Computed minimum direct gap, mean nearest-neighbour distance and density of crystals of space group Cm

This file holds minimum direct gap, mean nearest-neighbour distance and density for 14 crystals of space group Cm. The values come from r2SCAN calculations run in VASP 6.6.1. Unlike the other values, the mean atomic mass does not come from the calculations. It is fixed by the formula.

```
crystal     minimum direct gap (eV)  mean atomic mass (u)  mean nearest-neighbour distance (Å)  density (g/cm³)
AlGa4InSb6                     0.29                 95.94                                2.669              5.3
AlGa2BSb4                      0.29                 83.03                                2.480              5.3
AlIn5N6                        0.33                 57.09                                2.068              6.5
Ge6Te5Se                       0.82                 96.06                                2.760              5.8
AlGa2BAs4                      0.93                 59.62                                2.272              4.9
Al2In2BP5                      1.15                 44.93                                2.254              3.7
Ga3InAs2P2                     1.15                 66.97                                2.404              4.9
Sc2Ge2Te4S                     1.28                 86.40                                2.679              5.1
AlGa2BP4                       1.38                 37.64                                2.173              3.5
ZnCd5S6                        1.64                 68.32                                2.457              4.7
MgZn2Te3                       1.83                 89.64                                2.671              4.9
Al5GaAs5P                      2.06                 50.85                                2.429              3.8
Mg5PbSe3S3                     2.82                 55.15                                2.503              3.5
Sr4IBr7                        4.67                 86.39                                3.071              3.6
```

The table shows a trend. Where the density is higher, the minimum direct gap is mostly smaller. MgZn2Te3 is an exception. Its density is higher than that of Al2In2BP5 (4.9 g/cm³ against 3.7 g/cm³). Yet its minimum direct gap is larger: 1.83 eV against 1.15 eV. This also happens for Al5GaAs5P and AlGa2BP4. Al5GaAs5P has a higher density than AlGa2BP4 (3.8 g/cm³ vs. 3.5 g/cm³). Its minimum direct gap is still larger than that of AlGa2BP4 (2.06 eV vs. 1.38 eV). Of the crystals listed, 7 contain aluminium. On average their minimum direct gap is 0.92 eV. The other crystals average 2.03 eV.